Computed electron affinity and band gap of films with (11-20) faces

We calculate the electron affinity and band gap of 10 films with (11-20) faces with PBEsol in SIESTA and collect the values in the table below. All structures were relaxed with PBE before these calculations.

```
crystal,crystal structure,film,electron affinity (eV),band gap (eV)
RbLuSO(11-20),R3m,5.5 Å,1.799,2.070
Sc2CS(11-20),P3m1,5.7 Å,2.176,1.115
ScGaN2(11-20),P3m1,6.8 Å,2.227,2.033
Ba2AgAuBi2(11-20),P-6m2,10.0 Å,2.837,0.389
YAl2InN4(11-20),P3m1,6.8 Å,2.910,1.486
Ga3SbAsP(11-20),P3m1,4.1 Å,3.646,1.492
MgZnO2(11-20),R-3m,7.6 Å,3.923,0.697
Al2PN(11-20),R3m,5.2 Å,4.424,0.712
AgInTe2(11-20),R3m,7.0 Å,4.511,0.500
BeGeAs2(11-20),R3m,9.7 Å,4.836,0.230
```

RbLuSO(11-20) has the largest band gap in the table, 2.070 eV, and BeGeAs2(11-20) the smallest, 0.230 eV. The electron affinity and the band gap largely move in opposite directions. Al2PN(11-20) and Ba2AgAuBi2(11-20) go against this tendency: Al2PN(11-20) has the larger electron affinity (4.424 eV against 2.837 eV), yet its band gap is larger (0.712 eV against 0.389 eV).